**Table of mean nearest-neighbour distance, formation energy, density of states near the Fermi level and density for crystals of space group P-31m**

In the table, 14 crystals of space group P-31m are given with their mean nearest-neighbour distance, formation energy, density of states near the Fermi level and density, which were obtained from PBEsol calculations in VASP.

| crystal | mean nearest-neighbour distance (Å) | formation energy (eV/atom) | DOS within 0.2 eV of the Fermi level (states/eV per atom) | density (g/cm³) |
|---|---|---|---|---|
| Mo6O | 2.115 | -0.085 | 0.88 | 9.9 |
| CrP2O6 | 1.758 | -1.937 | 0.32 | 4.3 |
| W2C | 2.094 | -0.071 | 0.56 | 17.0 |
| Mn6O | 1.923 | -0.251 | 1.14 | 8.4 |
| W2Si | 2.436 | 0.559 | 0.41 | 12.5 |
| SrBi2S6 | 2.664 | -0.290 | 0.46 | 4.7 |
| CdBi2O6 | 2.149 | -0.920 | 0.33 | 8.2 |
| V6PN2 | 2.007 | -0.804 | 0.72 | 5.8 |
| PtAs2O6 | 1.917 | -0.901 | 0.36 | 7.6 |
| Ni2Rh7 | 2.599 | 0.047 | 1.68 | 12.0 |
| Nb2N | 2.145 | -1.105 | 0.39 | 8.4 |
| SrBi2Se6 | 2.698 | -0.417 | 0.51 | 5.9 |
| V2N | 1.972 | -1.140 | 0.54 | 6.3 |
| W2N | 2.066 | -0.182 | 0.53 | 17.4 |

When the crystals are compared by formation energy, those with the higher values are mostly found to have a higher density too. SrBi2S6 and Nb2N go against this. Although the formation energy of SrBi2S6 (-0.290 eV/atom) is higher than that of Nb2N (-1.105 eV/atom), a lower density is obtained for SrBi2S6: 4.7 g/cm³ against 8.4 g/cm³.